Calculated density of states near the Fermi level, surface energy and work function for films with (010) faces

Calculated values of density of states near the Fermi level, surface energy and work function are given for 10 films with (010) faces. The calculations used PBE in Quantum ESPRESSO.

| crystal | crystal structure | film | DOS within 0.2 eV of the Fermi level (states/eV per atom) | surface energy (J/m²) | work function (eV) |
|---|---|---|---|---|---|
| CuSe2(010) | Pnnm | 12.5 Å | 0.5 | 0.1 | 5.1 |
| CaSb2(010) | P2_1/m | 4.3 Å | 0.9 | 0.5 | 4.1 |
| ZrHfH4(010) | C2/m | 5.3 Å | 0.3 | 1.8 | 2.7 |
| TiSi(010) | Pnma | 3.6 Å | 0.9 | 1.9 | 4.3 |
| ZrTiC2(010) | Pmmn | 9.1 Å | 0.2 | 1.5 | 4.1 |
| VPt2(010) | Immm | 7.6 Å | 1.1 | 2.7 | 4.8 |
| VSi(010) | Amm2 | 6.0 Å | 0.7 | 2.1 | 4.0 |
| VW3Si8(010) | Immm | 3.9 Å | 1.1 | 2.3 | 4.5 |
| NbWMo(010) | Fmm2 | 4.6 Å | 1.1 | 2.7 | 4.5 |
| LaNiC2(010) | Amm2 | 6.9 Å | 0.6 | 1.6 | 3.5 |

Crystals that contain vanadium (3 in the table) average 1.0 states/eV per atom in density of states near the Fermi level, and the rest 0.6 states/eV per atom. As a tendency, a higher surface energy goes with a higher density of states near the Fermi level. ZrHfH4(010) and CaSb2(010) run against this: ZrHfH4(010) has the higher surface energy (1.8 J/m² against 0.5 J/m²), yet its density of states near the Fermi level is lower, 0.3 states/eV per atom against 0.9 states/eV per atom.